## Crystals of space group P3m1 that contain silicon: calculated lattice parameters a

The following table gives calculated values of lattice parameters a for 14 crystals of space group P3m1 that contain silicon. The calculations were carried out in the unnamed plane-wave code at the HSE06 level. The mean atomic mass listed for each crystal follows from its formula alone and does not come from the calculations.

| crystal | a (Å) | mean atomic mass (u) |
|---|---|---|
| TiCrSiC3 | 3.1602 | 27.3 |
| VMoSi2C4 | 3.0844 | 31.4 |
| TiMoSiC3 | 3.1623 | 34.7 |
| TiNb2SiC4 | 3.3342 | 38.7 |
| Si2Ge3C | 3.6873 | 47.7 |
| TiWSiC3 | 3.1653 | 49.3 |
| SiGe | 3.9188 | 50.4 |
| Nb2CoNi2Si4 | 3.7345 | 52.7 |
| CoNi2Mo2Si4 | 3.6729 | 53.4 |
| ZrHf2SiC4 | 3.5051 | 65.5 |
| CoNi2W2Si4 | 3.6982 | 72.9 |
| SiSn | 4.2430 | 73.4 |
| CoPd2W2Si4 | 3.4238 | 83.5 |
| CoPt2W2Si4 | 3.8009 | 103.2 |

A general tendency emerges from the data, in that a higher mean atomic mass is usually found in crystals with a larger lattice parameter a. Not all crystals follow the trend, as SiGe and CoPd2W2Si4 show. The lattice parameter a is larger for SiGe (3.9188 Å versus 3.4238 Å), but the mean atomic mass of SiGe, 50.4 u, is lower than that of CoPd2W2Si4, 83.5 u.

Of all the crystals listed, SiSn shows the largest lattice parameter a (4.2430 Å) and VMoSi2C4 the smallest (3.0844 Å). Splitting the table into the 7 crystals that contain carbon and the rest, we obtain mean lattice parameter a values of 3.2998 Å and 3.7846 Å, respectively. The lattice parameter a increases steadily along TiCrSiC3 3.1602 Å, TiMoSiC3 3.1623 Å, TiWSiC3 3.1653 Å, a series in which one element descends through its group while the rest of the formula is kept.